For 11 crystals of three elements, the table lists maximum atomic spin moment and band gap. These are calculated values, obtained with PBE+U in VASP 6.6.1. The structures had already been relaxed with PBE before any of these calculations.

```
crystal   structure  max. spin moment of an atom (μB)  band gap (eV)
MnSiN2       Pna2_1                             4.457            2.9
Ti3VO8           Cm                             1.036            2.2
GdLuIn2     Heusler                             6.972            0.0
Cs3CoBr5     I4/mcm                             2.636            2.8
TiVO3           R3c                             2.427            0.2
SrEuO2       P4/mmm                             6.722            0.3
FeCo3Se8        R-3                             2.273            0.0
FeAgO2         Cmcm                             4.237            1.2
VAuO2          R-3m                             1.102            0.0
NaMnO2         C2/m                             3.854            2.4
CsNiCl3    P6_3/mmc                             1.743            3.4
```

The band gap and the maximum atomic spin moment seem to vary quite independently of each other in these crystals.